Defect formation energy, outward shift of the neighbours, maximum atomic spin moment and maximum shift of a host atom of point defects in crystals that contain ruthenium

For this table we took 6 point defects in crystals that contain ruthenium and ran PBEsol calculations in VASP to get their defect formation energy, outward shift of the neighbours, maximum atomic spin moment and maximum shift of a host atom.

\begin{tabular}{lrrrrrr}
\hline
crystal & crystal structure & defect & defect formation energy (eV) & mean outward shift of neighbours (Å) & max. spin moment of an atom (μB) & max. shift of a host atom (Å) \\
\hline
AlCoNiRu & F-43m & Ni-on-Co antisite, cell of 32 atoms & -0.33 & 0.001 & 1.01 & 0.0 \\
Al4CoNiRu2 & R-3m & Ni-on-Al antisite (14-fold site), cell of 32 atoms & 2.07 & -0.016 & 0.52 & 0.0 \\
Y2CoRu3 & R-3m & Ru-on-Co antisite, cell of 24 atoms & 0.02 & 0.043 & 0.77 & 0.0 \\
FeRu2Sn & Heusler & Fe-on-Ru antisite, cell of 32 atoms & 0.08 & -0.040 & 3.06 & 0.1 \\
TiRuTe & half-Heusler & Ru-on-Te antisite, cell of 24 atoms & 4.06 & -0.105 & 0.76 & 0.1 \\
Sr2NbRuO6 & I4/m & Nb-on-Sr antisite, cell of 30 atoms & 3.83 & -0.090 & 0.15 & 1.0 \\
\hline
\end{tabular}

The largest outward shift of the neighbours in the table belonged to the Ru-on-Co antisite in Y2CoRu3 (0.043 Å), and the smallest outward shift of the neighbours belonged to the Ru-on-Te antisite in TiRuTe (-0.105 Å). We saw outward shift of the neighbours run against defect formation energy in the main, so that a higher defect formation energy usually went with a smaller outward shift of the neighbours. The Ni-on-Al antisite in Al4CoNiRu2 and the Fe-on-Ru antisite in FeRu2Sn were among the cases that broke the trend. With 2.07 eV, the Ni-on-Al antisite in Al4CoNiRu2 had a defect formation energy that was higher than the 0.08 eV of the Fe-on-Ru antisite in FeRu2Sn, and still its outward shift of the neighbours of -0.016 Å was larger than the -0.040 Å of the Fe-on-Ru antisite in FeRu2Sn. All defects were taken as neutral, with energies referred to atoms exchanged with the pure elements.